Calculated lattice parameter a and density of states near the Fermi level of 6 crystals of space group R3 that contain molybdenum. Method PBEsol, program VASP 6.6.1.

| crystal | a (Å) | DOS within 0.2 eV of the Fermi level (states/eV per atom) |
|---|---|---|
| TaWMoN3 | 4.9866 | 0.478 |
| TaWMoP3 | 5.6074 | 0.482 |
| WMo | 7.0982 | 0.501 |
| TaWMoAs3 | 5.7821 | 0.577 |
| Mn3MoGe4 | 6.7439 | 0.702 |
| Zr3GaMo3Sn | 7.4368 | 1.120 |

Of all entries, Zr3GaMo3Sn has the largest lattice parameter a and TaWMoN3 the smallest lattice parameter a, with 7.4368 Å and 4.9866 Å. Mostly, a crystal with a higher density of states near the Fermi level also has a larger lattice parameter a.

TaWMoAs3 and WMo go against this. TaWMoAs3 has the higher density of states near the Fermi level (0.577 states/eV per atom against 0.501 states/eV per atom) but a smaller lattice parameter a (5.7821 Å against 7.0982 Å). Mean lattice parameter a: 5.4587 Å for the 3 crystals that contain tantalum, 7.0930 Å for the rest. With one element replaced down its group (TaWMoN3 4.9866 Å, TaWMoP3 5.6074 Å, TaWMoAs3 5.7821 Å), lattice parameter a goes up at each step.